# Computed values of density of states near the Fermi level and change in volume per atom for point defects in crystals that contain tantalum

The following table contains density of states near the Fermi level and change in volume per atom for 11 point defects in crystals that contain tantalum. The values were calculated with the unnamed plane-wave code at the HSE06 level.

| crystal | crystal structure | defect | DOS within 0.4 eV of the Fermi level (states/eV per atom) | change in volume (%) |
|---|---|---|---|---|
| TaAl3 | I4/mmm | 11.1% Zr | 0.152 | 1.13 |
| TaAlCo2 | Heusler | Cd-doped, cell of 32 atoms | 0.313 | 1.44 |
| TiTaAl2 | P4/mmm | Zn-doped, cell of 32 atoms | 0.443 | -0.15 |
| Ta2Si | I4/mcm | Mo-doped, cell of 24 atoms | 0.438 | -0.65 |
| Ba2NaTa3O9 | P-3m1 | S-doped, cell of 30 atoms | 0.181 | 2.99 |
| Ti7TaC4 | R3m | Nb-doped, cell of 48 atoms | 0.359 | 0.07 |
| TaMoN | P4/nmm | 6.25% As | 0.230 | 2.68 |
| Sr6TaO8 | Fm-3m | Pb-doped, cell of 30 atoms | 0.015 | 0.15 |
| Ta3Au | Pm-3n | W-doped, cell of 32 atoms | 0.873 | -0.42 |
| TaN | WC type | V-doped, cell of 36 atoms | 0.028 | -1.04 |
| TaV2 | cubic Laves | 25% Sc | 0.994 | 3.73 |

The density of states near the Fermi level ranges from 0.015 states/eV per atom for Pb-doped Sr6TaO8 to 0.994 states/eV per atom for TaV2 with 25% Sc. Within this set of crystals, the change in volume per atom shows no evident dependence on the density of states near the Fermi level.